For this sheet I ran PET-OMAD-S+D3(BJ) calculations in UPET on 7 point defects in crystals that contain carbon. The table gives the resulting substitution energy and change in volume per atom.

| crystal | crystal structure | defect | substitution energy (eV) | change in volume (%) |
|---|---|---|---|---|
| Si7Ge2C3 | Cm | Bi-doped, cell of 36 atoms | 1.886 | 1.78 |
| SiC | P3m1 | P-doped, cell of 40 atoms | 1.658 | 2.99 |
| Si5SnC6 | R3 | B-doped, cell of 24 atoms | 1.312 | 1.75 |
| GeSiC2 | P-6m2 | As-doped, cell of 36 atoms | 1.240 | 1.97 |
| GeC | P3m1 | B-doped, cell of 30 atoms | 0.856 | −2.95 |
| Si7Ge6C | R3 | Al-doped, cell of 28 atoms | 0.529 | 0.63 |
| Ti4GeC3 | P-43m | Sb-doped, cell of 32 atoms | −0.109 | 1.51 |

In most cases, the crystal with the higher substitution energy also has the larger change in volume per atom. One counterexample is B-doped GeC compared with Sb-doped Ti4GeC3. Its substitution energy is higher (0.856 eV versus −0.109 eV), while its change in volume per atom is smaller (−2.95 % versus 1.51 %). The change in volume per atom is largest for P-doped SiC, with 2.99 %, and smallest for B-doped GeC, with −2.95 %.

I treat the defects as neutral and take the pure elements as the source and sink of exchanged atoms.